The table lists the Young's modulus, maximum zone-centre phonon frequency without LO shift, elastic constant C13 and elastic constant C33 of 9 crystals of space group R3m that contain antimony, calculated with PET-OMAD-S in UPET.

| crystal | Young's modulus (GPa) | max. phonon at Γ, no LO shift (cm⁻¹) | C13 (GPa) | C33 (GPa) |
|---|---|---|---|---|
| In3B4Sb4As3 | 65.3 | 609.0 | 55.84 | 138.43 |
| HgSiSb2 | 23.3 | 327.6 | 35.41 | 76.87 |
| Al4SbAs2P | 85.3 | 416.7 | 36.48 | 129.95 |
| Ga4SbAs2P | 88.8 | 347.7 | 32.57 | 128.07 |
| InBSb2 | 59.7 | 517.1 | 48.39 | 131.36 |
| Ga2In3Sb4P | 58.8 | 327.7 | 26.14 | 92.79 |
| In4SbAs2P | 61.3 | 303.5 | 31.35 | 97.16 |
| Ga3B2Sb2P3 | 102.8 | 687.9 | 48.00 | 184.17 |
| Ga4In3Sb7 | 57.4 | 209.8 | 24.60 | 85.84 |

The data show a tendency for the maximum zone-centre phonon frequency without LO shift to be higher in crystals whose elastic constant C33 is higher. The tendency does not hold for In4SbAs2P relative to HgSiSb2: with 97.16 GPa against 76.87 GPa, In4SbAs2P has the higher elastic constant C33, but its maximum zone-centre phonon frequency without LO shift of 303.5 cm⁻¹ is lower than that of HgSiSb2, 327.6 cm⁻¹. Among the entries, the highest maximum zone-centre phonon frequency without LO shift belongs to Ga3B2Sb2P3, at 687.9 cm⁻¹, and the lowest to Ga4In3Sb7, at 209.8 cm⁻¹. The maximum zone-centre phonon frequency without LO shift decreases monotonically along Al4SbAs2P 416.7 cm⁻¹, Ga4SbAs2P 347.7 cm⁻¹, In4SbAs2P 303.5 cm⁻¹, a series in which a single element is replaced by the next one down its group.